Computed values for crystals of three elements: density and elastic constant C44

Here we have 11 crystals of three elements. For each one the table gives the density and elastic constant C44. These are calculated values, from PET-OMat-S runs in UPET.

```
crystal	structure	density (g/cm³)	C44 (GPa)
Li3VS4	P-43m	1.57	2.7
Ti4NiP	P4/mcc	5.28	64.5
Mn2Co2N	P4/mmm	7.53	56.7
La5Pb3Br	P6_3/mcm	7.90	24.9
Fe4Co3Ni	Im-3m	8.30	117.3
MnCoNi2	F-43m	8.41	127.5
In2Ni3Cu3	R-3m	9.11	22.8
PrRh3C2	P6/mmm	9.93	81.3
CoAgMo6	Pm-3	10.07	46.9
CoNi6Pt	R-3m	10.87	10.3
Fe5Ni2Pt3	P4/mmm	12.97	121.3
```

In this set, Fe5Ni2Pt3 has the highest density: 12.97 g/cm³. Li3VS4 lies at the other end, with 1.57 g/cm³. Now compare density and elastic constant C44. In this table there is no clear relation between them.